The table lists the distance to the site's neighbours and change in volume per atom of 16 aluminium-doped crystals that contain tellurium. All values were calculated with PBEsol in the unnamed code.

| crystal | crystal structure | defect | mean distance to neighbours (Å) | change in volume (%) |
|---|---|---|---|---|
| Cd4Te3Se | Pm | Al-doped, cell of 32 atoms | 2.5821 | -0.14 |
| Ag2HgSiTe2Se2 | C2 | Al-doped, cell of 32 atoms | 2.6016 | -0.19 |
| MgHg4Te5 | I-4m2 | Al-doped, cell of 30 atoms | 2.6536 | -0.23 |
| CdTe | P3_121 | Al-doped, cell of 24 atoms | 2.7134 | -0.29 |
| GaTe | rock salt | Al-doped, cell of 54 atoms | 2.8234 | 0.04 |
| GaCd2AgTe4 | I-42m | Al-doped, cell of 32 atoms | 2.6324 | 0.01 |
| ZnCu2GeTe4 | I-42m | Al-doped, cell of 32 atoms | 2.6447 | 0.89 |
| Hg5Te2Se2S | Cm | Al-doped, cell of 30 atoms | 2.5107 | -0.82 |
| Mg2Cd2Te3Se | C2 | Al-doped, cell of 32 atoms | 2.6508 | -0.01 |
| HgTe | zinc blende | Al-doped, cell of 32 atoms | 2.6614 | -0.38 |
| Zn2CdTe3 | P6_3mc | Al-doped, cell of 36 atoms | 2.6997 | 1.14 |
| ZnHg2Te3 | C2 | Al-doped, cell of 24 atoms | 2.6620 | -1.24 |
| CdHg3Te4 | Pmm2 | Al-doped, cell of 32 atoms | 2.6630 | -0.31 |
| SnTe | rock salt | Al-doped, cell of 32 atoms | 3.0500 | -0.94 |
| Cd3Hg3Te4Se2 | Cm | Al-doped, cell of 24 atoms | 2.6586 | -0.36 |
| Zn4Hg3Te5Se2 | R3m | Al-doped, cell of 42 atoms | 2.6626 | 1.22 |

Of all crystals in the table, Al-doped Zn4Hg3Te5Se2 has the largest change in volume per atom, at 1.22 %. The smallest change in volume per atom belongs to Al-doped ZnHg2Te3, at -1.24 %. The change in volume per atom does not follow the distance to the site's neighbours in any clear way in this table. The 4 crystals that contain zinc have a mean change in volume per atom of 0.50 %. For the others, the mean is -0.30 %. The distance to the site's neighbours is almost equal for Al-doped MgHg4Te5 (2.6536 Å) and Al-doped Zn4Hg3Te5Se2 (2.6626 Å). The change in volume per atom, however, is -0.23 % for Al-doped MgHg4Te5 and 1.22 % for Al-doped Zn4Hg3Te5Se2.